Status of the electron affinity, surface energy and ionisation energy calculations for films with (11-20) faces

I have now computed electron affinity, surface energy and ionisation energy for 18 films with (11-20) faces with PBEsol, running VASP 6.6.1, and the results are collected in the following table.

```
crystal            crystal structure    film  electron affinity (eV)  surface energy (J/m²)  ionisation energy (eV)
VInC2(11-20)                     R3m   8.5 Å                   3.987                  1.678                   4.147
ZrSiC2(11-20)                 P6_3mc   6.7 Å                   2.808                  1.524                   3.654
Y2Ni2BiSb(11-20)                 R3m   8.9 Å                   3.483                  1.354                   3.575
KGdO2(11-20)                    R-3m   7.0 Å                   1.308                  1.025                   3.312
LiCoSeO(11-20)                   R3m   4.7 Å                   4.324                  0.966                   4.353
LuCuS2(11-20)                   P3m1   5.7 Å                   3.459                  0.861                   4.681
Ga4InP5(11-20)                   R3m   7.8 Å                   4.166                  0.772                   5.335
CaFeSO(11-20)                 P6_3mc   3.7 Å                   3.624                  0.743                   3.992
LaCuO2(11-20)                   R-3m   3.8 Å                   1.747                  0.677                   4.122
Ga3AlAs4(11-20)                 P3m1  10.0 Å                   3.986                  0.634                   5.200
Ga3In2As5(11-20)                 R3m   8.3 Å                   3.973                  0.561                   4.964
NaBiS2(11-20)                   R-3m   8.1 Å                   2.990                  0.454                   4.791
HfTeO(11-20)                    P3m1   7.1 Å                   4.219                  0.437                   5.702
AgBiS2(11-20)                   R-3m   4.0 Å                   3.457                  0.326                   4.745
ZnCdTeSe(11-20)                 P3m1   8.6 Å                   3.885                  0.286                   5.569
ScInSe3(11-20)              P6_3/mmc   8.6 Å                   4.194                  0.277                   5.256
Mg3HgTe2S2(11-20)               P3m1   8.6 Å                   3.679                  0.266                   5.512
Cd2PCl(11-20)                   P3m1   4.3 Å                   3.767                  0.187                   5.718
```

Broadly, a crystal with a higher ionisation energy has a lower surface energy in these results. The trend fails for Ga4InP5(11-20) and AgBiS2(11-20). Ga4InP5(11-20) leads in ionisation energy, 5.335 eV to 4.745 eV, and yet its surface energy of 0.772 J/m² is higher than the 0.326 J/m² of AgBiS2(11-20). Averaged over the 3 crystals that contain tellurium, the surface energy is 0.330 J/m². For the rest it is 0.803 J/m².